# Calculated volume per atom and density of crystals of space group Fmmm

Calculations with LDA, carried out in CP2K, provided the volume per atom and density of the 7 crystals of space group Fmmm given in the table. The column for the mean atomic mass contains no calculated results, since this quantity is determined by the formula.

| crystal | volume per atom (Å³) | mean atomic mass (u) | density (g/cm³) |
|---|---|---|---|
| C | 8.62 | 12.01 | 2.31 |
| Sc2GaInN4 | 10.94 | 41.31 | 6.27 |
| AlGaCu | 14.30 | 53.42 | 6.20 |
| AlInCu | 16.50 | 68.45 | 6.89 |
| AlCuSn | 16.96 | 69.75 | 6.83 |
| GaInTeSe | 26.09 | 97.78 | 6.22 |
| GaIn2 | 22.34 | 99.79 | 7.42 |

The densities and mean atomic masses in the table are broadly correlated: crystals with a higher density mostly show a higher mean atomic mass. An exception to this trend is AlInCu: its density is higher than that of GaInTeSe (6.89 g/cm³ vs 6.22 g/cm³), yet its mean atomic mass is lower (68.45 u vs 97.78 u). The greater mean atomic mass of GaInTeSe is outweighed by the larger volume per atom, 26.09 Å³ compared with 16.50 Å³ for AlInCu, so that GaInTeSe is the less dense of the two. Comparable values of the density are obtained for Sc2GaInN4 and GaInTeSe (6.27 g/cm³ and 6.22 g/cm³). Their mean atomic masses, however, are clearly different: 41.31 u for Sc2GaInN4 and 97.78 u for GaInTeSe. With 7.42 g/cm³, GaIn2 has the highest density of all crystals in the table, whereas the density of C is lowest, at 2.31 g/cm³.